Here are work function and density of states near the Fermi level for 13 films with (11-20) faces. None of these are measured. They were calculated with optB88-vdW in SIESTA. The crystal structures were relaxed beforehand with PBEsol.

```
crystal,crystal structure,film,work function (eV),DOS within 0.2 eV of the Fermi level (states/eV per atom)
HfNiSi4(11-20),R-3m,7.3 Å,4.516,0.4
LaLu(11-20),–,"11 Å, La at the surface",2.254,1.7
Ti2AlC(11-20),P6_3/mmc,7.6 Å,3.029,0.8
Ba3Ni3Br4F14(11-20),–,"11 Å, Br at the surface",4.774,0.5
NiCu(11-20),WC type,4.9 Å,4.407,1.1
Si2GeC(11-20),P3m1,5.2 Å,5.127,0.5
SrZrBi2(11-20),R-3m,6.5 Å,3.382,0.9
ScHfSi(11-20),P6_3/mmc,4.7 Å,2.878,1.2
La2Lu3Sc(11-20),–,"11 Å, Sc at the surface",2.591,1.9
BaGaAg2(11-20),R-3m,6.9 Å,3.004,0.6
Ba3Ni3Cl4F14(11-20),–,"11 Å, Cl at the surface",5.857,0.3
CaLa2Lu3(11-20),–,"11 Å, Ca at the surface",1.935,1.5
SrLa(11-20),WC type,9.6 Å,1.478,1.8
```

There is a tendency here. A higher density of states near the Fermi level mostly means a smaller work function. Compare NiCu(11-20) with BaGaAg2(11-20). NiCu(11-20) has the higher density of states near the Fermi level: 1.1 states/eV per atom against 0.6 states/eV per atom. Its work function is larger, though: 4.407 eV against 3.004 eV. A further exception is La2Lu3Sc(11-20) compared with CaLa2Lu3(11-20). La2Lu3Sc(11-20) has a higher density of states near the Fermi level (1.9 states/eV per atom vs. 1.5 states/eV per atom), but its work function is larger (2.591 eV vs. 1.935 eV).